**Results for crystals that contain carbon: formation energies**

Listed below are the formation energies of 16 crystals that contain carbon, as calculated with PBE in CP2K. The mean atomic mass is taken from the formula of each crystal rather than from the calculations.

<table>
<tr><th>crystal</th><th>structure</th><th>formation energy (eV/atom)</th><th>mean atomic mass (u)</th></tr>
<tr><td>TiCO4</td><td>F-43m</td><td>-1.9479</td><td>21</td></tr>
<tr><td>Hf4Ti2C3N3</td><td>Pm</td><td>-1.4616</td><td>74</td></tr>
<tr><td>Hf3C2N</td><td>Immm</td><td>-1.4163</td><td>96</td></tr>
<tr><td>Ti2CN</td><td>C2/m</td><td>-1.3885</td><td>30</td></tr>
<tr><td>Ti3VC2N2</td><td>R-3m</td><td>-1.2693</td><td>31</td></tr>
<tr><td>Ta8C3N5</td><td>Pmm2</td><td>-0.9264</td><td>97</td></tr>
<tr><td>TiNbCN</td><td>Pmm2</td><td>-0.7262</td><td>42</td></tr>
<tr><td>Ta2C</td><td>CdI2 type</td><td>-0.7019</td><td>125</td></tr>
<tr><td>Ti2InCN2</td><td>Cm</td><td>-0.5998</td><td>42</td></tr>
<tr><td>Mo4BP2C</td><td>P-3m1</td><td>-0.3172</td><td>59</td></tr>
<tr><td>GaMo4P2C</td><td>P-3m1</td><td>-0.2589</td><td>66</td></tr>
<tr><td>VMoC2</td><td>R-3m</td><td>-0.2080</td><td>43</td></tr>
<tr><td>CrMoC2</td><td>P4/mmm</td><td>0.0962</td><td>43</td></tr>
<tr><td>TaSi3Ge2C2</td><td>P3m1</td><td>0.1822</td><td>54</td></tr>
<tr><td>TaWC2</td><td>P3m1</td><td>0.2000</td><td>97</td></tr>
<tr><td>Si5Ge2C3</td><td>Imm2</td><td>0.5408</td><td>32</td></tr>
</table>

Of all crystals here, TiCO4 comes out with the lowest formation energy, -1.9479 eV/atom. At the other end is Si5Ge2C3, with 0.5408 eV/atom. The formation energy does not follow the mean atomic mass in any clear way in this set. The mean formation energy is -1.2322 eV/atom for the 6 crystals that contain titanium and -0.2809 eV/atom for all others.